Table contents: electron affinity, ionisation energy and band gap of 8 films that contain carbon, from PBEsol calculations performed with GPAW. Structural relaxation was performed with r2SCAN before the property calculations.

```
crystal,crystal structure,film,electron affinity (eV),ionisation energy (eV),band gap (eV)
CsCSN(100),Pnma,15.9 Å,1.3,5.5,4.20
SiC(10-10),P6_3mc,"5.3 Å, H-capped",1.8,5.0,3.16
CaCN2(11-20),R-3m,7.4 Å,1.6,4.6,3.01
CaC2(110),I4/mmm,10.8 Å,3.6,5.0,1.42
Si3Ge2SnC2(11-20),P3m1,3.6 Å,4.0,5.0,1.00
Ag2CO3(001),P2_1/m,14.8 Å,5.5,6.2,0.75
HfSiC2(11-20),R3m,8.2 Å,3.1,3.8,0.71
GePb2C(11-20),R3m,4.0 Å,3.9,4.4,0.47
```

CsCSN(100) has the largest band gap in the table (4.20 eV), and GePb2C(11-20) has the smallest band gap (0.47 eV). The data show a general trend of band gap falling with increasing electron affinity. Si3Ge2SnC2(11-20) deviates from this trend: its electron affinity (4.0 eV) exceeds that of HfSiC2(11-20) (3.1 eV), yet its band gap (1.00 eV) is larger than that of HfSiC2(11-20) (0.71 eV).